### Calculated lattice parameter c, lattice parameter b and density for crystals of space group C222 that contain oxygen

The table below lists the lattice parameter c, lattice parameter b and density of 10 crystals of space group C222 that contain oxygen, all calculated with PET-OMAD-S in UPET.

\begin{tabular}{lrrr}
\hline
crystal & c (Å) & b (Å) & density (g/cm³) \\
\hline
TaNb3O8 & 5.70 & 8.747 & 6.872 \\
MgZn5O6 & 4.56 & 13.664 & 5.237 \\
Zr3TiO8 & 5.57 & 10.434 & 4.629 \\
ZrTi3O8 & 5.40 & 9.896 & 4.178 \\
HfSi2O6 & 5.98 & 9.836 & 3.604 \\
Si2GeO6 & 5.67 & 9.054 & 2.828 \\
Ti2SnO6 & 6.38 & 10.215 & 2.754 \\
ZrSi2O6 & 6.01 & 9.912 & 2.623 \\
Ti2GeO6 & 6.16 & 9.669 & 2.602 \\
TiSi2O6 & 5.82 & 9.428 & 2.349 \\
\hline
\end{tabular}

One trend stands out: when the lattice parameter c is larger, the density is in most cases lower. Exceptions do occur, such as TaNb3O8 compared with ZrTi3O8. With 5.70 Å against 5.40 Å, TaNb3O8 has the larger lattice parameter c, but its density (6.872 g/cm³) is higher than that of ZrTi3O8 (4.178 g/cm³). The 4 crystals that contain silicon have a mean density of 2.851 g/cm³. For the others, the mean is 4.379 g/cm³. Look at TaNb3O8 next to Si2GeO6. Both have about the same lattice parameter c (5.70 Å against 5.67 Å), but the density is 6.872 g/cm³ for TaNb3O8 and 2.828 g/cm³ for Si2GeO6.